**Formation energy, shear modulus, maximum zone-centre phonon frequency without LO shift and volume per atom of crystals of three elements**

Here are 12 crystals of three elements. For each I give the formation energy, shear modulus, maximum zone-centre phonon frequency without LO shift and volume per atom as I calculated them at the PET-OMAD-S level with UPET.

| crystal | structure | formation energy (eV/atom) | shear modulus (GPa) | max. phonon at Γ, no LO shift (cm⁻¹) | volume per atom (Å³) |
|---|---|---|---|---|---|
| CdSe2C2 | Pc | 0.8449 | 29.0 | 996 | 16.8 |
| Mg2ZnSi2 | P2/c | 0.0549 | 18.8 | 389 | 18.5 |
| SiGe10Sn | Pm | 0.0255 | 35.5 | 370 | 23.4 |
| AlIn4Sb5 | Cm | -0.0792 | 20.5 | 295 | 33.4 |
| Cu4SeS3 | P3m1 | -0.1883 | 15.4 | 332 | 17.5 |
| TaAl6W | C2/m | -0.2240 | 73.8 | 360 | 15.2 |
| Zn2Cd3Pt3 | Pmm2 | -0.2289 | 40.4 | 203 | 16.1 |
| MgBeTe4 | P2_1/c | -0.3014 | 30.6 | 299 | 25.2 |
| Cd2TeSe | P3m1 | -0.4535 | 13.3 | 173 | 31.1 |
| VMoSi4 | C2/m | -0.5748 | 148.5 | 420 | 12.9 |
| MgZnSe2 | P6_3mc | -0.9247 | 18.2 | 326 | 24.2 |
| YSc2N3 | I4/mmm | -1.9648 | 145.6 | 602 | 12.3 |

As far as I can see, shear modulus tends to drop as volume per atom rises in this set. I'd point out MgBeTe4 and Cu4SeS3 as a counterexample. MgBeTe4 has a volume per atom of 25.2 Å³ and Cu4SeS3 one of 17.5 Å³, while their shear moduli are 30.6 GPa and 15.4 GPa, so the shear modulus of MgBeTe4 is higher. A further case is SiGe10Sn compared with CdSe2C2. With 23.4 Å³ against 16.8 Å³, SiGe10Sn has a larger volume per atom, though its shear modulus is higher, at 35.5 GPa for SiGe10Sn and 29.0 GPa for CdSe2C2. Of all the crystals here, VMoSi4 has the highest shear modulus, 148.5 GPa, and Cd2TeSe the lowest shear modulus, 13.3 GPa.